### Surface energy, electron affinity and ionisation energy of films that contain tellurium

This data set contains 8 films that contain tellurium. For each, VASP with PBEsol provides the calculated surface energy, electron affinity and ionisation energy.

| crystal | crystal structure | film | surface energy (J/m²) | electron affinity (eV) | ionisation energy (eV) |
|---|---|---|---|---|---|
| Sr2Li2TeC(100) | Pmn2_1 | 4.1 Å | 0.448 | 2.16 | 2.24 |
| KNaLi2Te2(110) | Pmma | 9.3 Å | 0.353 | 2.22 | 4.28 |
| GeSb2Te2Se2(10-11) | R-3m | 11.0 Å | 0.295 | 4.47 | 4.51 |
| Ge2SnTe2Se(11-20) | P3m1 | 4.2 Å | 0.282 | 3.97 | 4.61 |
| GaTlTe2(101) | I4/mcm | 7.9 Å | 0.376 | 3.92 | 4.77 |
| PdPtTe4(010) | P2_1/c | 6.8 Å | 0.341 | 4.70 | 4.89 |
| InAuTe2(11-20) | P3m1 | 9.1 Å | 0.149 | 4.21 | 5.10 |
| Zn4HgTe5(11-20) | R3m | 4.4 Å | 0.235 | 3.34 | 5.30 |

The ionisation energy ranges from 2.24 eV for Sr2Li2TeC(100) to 5.30 eV for Zn4HgTe5(11-20). The surface energy and the ionisation energy tend to move in opposite directions: a higher surface energy usually comes with a lower ionisation energy. GaTlTe2(101) and GeSb2Te2Se2(10-11) run against this tendency: GaTlTe2(101) has the higher surface energy (0.376 J/m² against 0.295 J/m²), yet its ionisation energy is higher (4.77 eV against 4.51 eV). PdPtTe4(010) also breaks the tendency: its surface energy of 0.341 J/m² is higher than the 0.282 J/m² of Ge2SnTe2Se(11-20), yet its ionisation energy of 4.89 eV is higher than the 4.61 eV of Ge2SnTe2Se(11-20).